For 12 crystals that contain iridium, the mean nearest-neighbour distance and formation energy listed here were calculated with HSE06, using VASP.

| crystal | mean nearest-neighbour distance (Å) | formation energy (eV/atom) |
|---|---|---|
| AuIrSe2 (R-3m) | 2.4394 | −0.3936 |
| Al4CuIr (Pmmn) | 2.5055 | −0.5010 |
| Al4CuIr (P4/mmm) | 2.5183 | −0.5014 |
| TiIrAs (half-Heusler) | 2.5431 | −1.0911 |
| Rh3IrSb4Se4 (R3) | 2.5560 | −0.7618 |
| RhIr3Sb4Se4 (R3) | 2.5589 | −0.7043 |
| IrSbSe (P2_13) | 2.5637 | −0.6753 |
| TaIrGe (half-Heusler) | 2.5852 | −0.8139 |
| AlIr (CsCl type) | 2.5872 | −1.1834 |
| ZrIrAs (half-Heusler) | 2.6404 | −1.1859 |
| TiIrSb (half-Heusler) | 2.6438 | −1.0617 |
| ZrIrSb (half-Heusler) | 2.7285 | −1.2387 |

Broadly, the formation energy and the mean nearest-neighbour distance move in opposite directions, with some exceptions. Against this tendency, IrSbSe has a higher formation energy than TiIrAs (−0.6753 eV/atom against −1.0911 eV/atom) but a larger mean nearest-neighbour distance (2.5637 Å against 2.5431 Å). Another counterexample involves TiIrSb and AlIr. The formation energy of TiIrSb is higher, at −1.0617 eV/atom against −1.1834 eV/atom for AlIr, whereas its mean nearest-neighbour distance, 2.6438 Å, is larger than that of AlIr, 2.5872 Å.